The table below lists the band gaps of 10 crystals that contain scandium, calculated with PBE in CP2K. From the formula alone follows the mean atomic mass, so this column is not a calculated result.

| crystal | band gap (eV) | mean atomic mass (u) |
|---|---|---|
| ScTlGe (half-Heusler) | 0.00 | 107.32 |
| ScAuGe (P4_2/mmc) | 0.00 | 104.85 |
| Sc4Te2Se (R-3m) | 0.00 | 73.43 |
| LaScSi (I4/mmm) | 0.00 | 70.65 |
| Sc2Cu3Ru3C2 (Pmmm) | 0.00 | 60.78 |
| LuYSc2O6 (I-42m) | 3.04 | 44.98 |
| YSc3Ga2N6 (Pmm2) | 0.88 | 37.27 |
| ScAl4InN6 (Cm) | 2.81 | 29.31 |
| Sc2O3 (P-42_1c) | 4.16 | 27.58 |
| ScAlBN3 (P-3m1) | 1.09 | 20.79 |

In general, a higher mean atomic mass goes with a smaller band gap in this table, though not in every case. For LuYSc2O6 and ScAlBN3, the tendency is reversed. Although LuYSc2O6 has the higher mean atomic mass (44.98 u against 20.79 u), its band gap of 3.04 eV is larger than that of ScAlBN3, 1.09 eV.